# Density of states near the Fermi level and substitution energy of point defects in crystals that contain platinum

PBE calculations in SIESTA 5.4.2 supplied the density of states near the Fermi level and substitution energy of the 14 point defects in crystals that contain platinum in the following table.

```
crystal	crystal structure	defect	DOS within 0.4 eV of the Fermi level (states/eV per atom)	substitution energy (eV)
ZnPtSn2	P-3m1	Fe-doped, cell of 36 atoms	0.46	1.870
Ni5Pt3Si8	Pm	Au-doped, cell of 32 atoms	0.32	1.714
PdPt3Si4	Pm	Au-doped, cell of 32 atoms	0.28	1.658
PtIrO4	P-42_1m	N-doped, cell of 24 atoms	0.53	1.580
Co2PdPtSi2	P-4m2	In-doped, cell of 24 atoms	0.42	1.474
NiPtSi2	Pmc2_1	Cu-doped, cell of 32 atoms	0.27	1.421
PdPt5Si3	C2	Au-doped, cell of 36 atoms	0.28	1.322
Pt3IrSi4	Pm	In-doped, cell of 32 atoms	0.23	1.091
CoPtSi4	R-3m	Ni-doped, cell of 24 atoms	0.20	0.404
CoPtSi2	Pmc2_1	Fe-doped, cell of 32 atoms	0.30	0.351
TaPt4MoSi6	Pm	Ga-doped, cell of 24 atoms	0.26	0.278
BaPtP	P2_13	Se-doped, cell of 24 atoms	0.40	0.152
Li4Ga2PdPt	R3m	Si-doped, cell of 32 atoms	0.32	-0.168
Pd3PtTe4Se4	P3m1	Cl-doped, cell of 36 atoms	0.42	-0.425
```

As far as this table goes, the substitution energy does not follow the density of states near the Fermi level in any clear way. No crystal in the table exceeds Fe-doped ZnPtSn2 in substitution energy (1.870 eV), and none falls below Cl-doped Pd3PtTe4Se4 (-0.425 eV). The defects considered carry no charge. Their energies are stated for atoms exchanged with the pure elements.